What you see in the table are the surface energy and mean nearest-neighbour distance of 10 films that contain germanium, calculated with PBEsol using GPAW.

| crystal | crystal structure | film | surface energy (J/m²) | mean nearest-neighbour distance (Å) |
|---|---|---|---|---|
| GeTe(10-10) | NiAs type | 11.0 Å | 0.37 | 2.866 |
| Ca2Ge(010) | Pnma | 4.8 Å | 0.66 | 2.854 |
| Ge2BiSbTe5(010) | Cm | 6.1 Å | 0.17 | 2.762 |
| YAl2Ge2(11-20) | P-3m1 | 6.4 Å | 1.05 | 2.615 |
| Ge5Te4S(010) | Cm | 6.1 Å | 0.44 | 2.595 |
| HfTiSi2Ge2(100) | C2 | 4.4 Å | 1.54 | 2.543 |
| PtGe(010) | Pnma | 3.7 Å | 0.96 | 2.534 |
| SrCo2Ge2(101) | I4/mmm | 3.7 Å | 1.45 | 2.418 |
| MnGe(001) | P2_13 | 7.0 Å | 1.66 | 2.412 |
| CoAuSiGe(100) | Pmn2_1 | 5.4 Å | 1.39 | 2.325 |

The mean nearest-neighbour distance and the surface energy mostly pull in opposite directions here. Where the mean nearest-neighbour distance is larger, the surface energy is usually lower. HfTiSi2Ge2(100) and CoAuSiGe(100) go against the trend. HfTiSi2Ge2(100) has the larger mean nearest-neighbour distance of the two (2.543 Å versus 2.325 Å), but its surface energy of 1.54 J/m² is higher than the 1.39 J/m² we get for CoAuSiGe(100). The mean nearest-neighbour distance spans from 2.325 Å for CoAuSiGe(100) up to 2.866 Å for GeTe(10-10).